This entry covers 13 films with (001) faces that contain oxygen. Their electron affinity and band gap were calculated with PBE, using CP2K 2026.2. The geometries used here come from an earlier relaxation with PBEsol.

```
crystal        crystal structure                     film  electron affinity (eV)  band gap (eV)
ZnSn2O5(001)                Cmcm                   15.4 Å                    5.72            0.8
Ag2CO3(001)               P2_1/m                    9.8 Å                    5.00            1.2
TiO2(001)               I4_1/amd                   11.9 Å                    4.81            1.4
YGaO3(001)                  C2/m                   18.1 Å                    4.96            1.7
TaNO(001)                 P2_1/c                    5.1 Å                    4.84            2.0
GeO2(001)                   Pbcn                    9.6 Å                    5.39            2.3
BaSnPbO4(001)                  –  13 Å, Pb at the surface                    2.74            2.3
HfTiO4(001)                 P2_1                   15.1 Å                    1.78            2.6
ScNbO4(001)                 P2/c                    7.6 Å                    3.74            2.8
SrHfO3(001)                 Pnma                    5.7 Å                    1.97            3.2
NbAlO4(001)                 C2/m                   18.5 Å                    3.68            3.2
Zn2Te3O8(001)               C2/c                   11.5 Å                    2.53            3.3
ScAlO3(001)                 Pnma                    4.9 Å                    2.91            3.4
```

ScAlO3(001) has the largest band gap in the table, at 3.4 eV. ZnSn2O5(001) has the smallest, at 0.8 eV. In this table, the band gap tends to be smaller where the electron affinity is larger. Compare ScAlO3(001) with HfTiO4(001). The electron affinity of ScAlO3(001) is larger, at 2.91 eV versus 1.78 eV. Its band gap, at 3.4 eV versus 2.6 eV, is larger all the same. GeO2(001) too goes against the tendency when set beside TiO2(001). It has the larger electron affinity of the two, 5.39 eV compared with 4.81 eV for TiO2(001). Its band gap, 2.3 eV, is larger than the 1.4 eV found for TiO2(001).